The distance to the site's neighbours, density of states near the Fermi level and change in volume per atom of 9 point defects in crystals that contain nitrogen were calculated with r2SCAN, using VASP 6.6.1, and are given in the table.

| crystal | crystal structure | defect | mean distance to neighbours (Å) | DOS within 0.4 eV of the Fermi level (states/eV per atom) | change in volume (%) |
|---|---|---|---|---|---|
| Zr3HfN4 | P-6m2 | C-doped, cell of 32 atoms | 2.277 | 0.25 | 0.498 |
| Hf2TiCN2 | P3m1 | Cl-doped, cell of 24 atoms | 2.457 | 0.32 | 3.479 |
| TiMo3CN3 | P3m1 | 16.7% F | 2.309 | 0.42 | 0.458 |
| Hf3CN2 | P2/m | 12.5% O | 2.349 | 0.26 | 0.179 |
| Nb2Mo2CN3 | P3m1 | 25% V | 2.122 | 0.44 | -2.612 |
| Ta2NbN3 | Amm2 | 6.67% O | 2.258 | 0.09 | 0.138 |
| TiN | rock salt | 12.5% Pd | 2.263 | 0.52 | 3.117 |
| HfNbCN | R3m | O-doped, cell of 28 atoms | 2.360 | 0.31 | 0.398 |
| ZrNbCN | R3m | 14.3% S | 2.486 | 0.32 | 3.481 |

Change in volume per atom spans from -2.612 % for Nb2Mo2CN3 with 25% V to 3.481 % for ZrNbCN with 14.3% S. A larger change in volume per atom generally goes with a larger distance to the site's neighbours here, though not in every case. TiN with 12.5% Pd and Hf3CN2 with 12.5% O go against this: TiN with 12.5% Pd has the larger change in volume per atom (3.117 % against 0.179 %) but the smaller distance to the site's neighbours (2.263 Å against 2.349 Å). Change in volume per atom averages 2.351 % over the 3 crystals that contain titanium and 0.347 % over the remaining ones.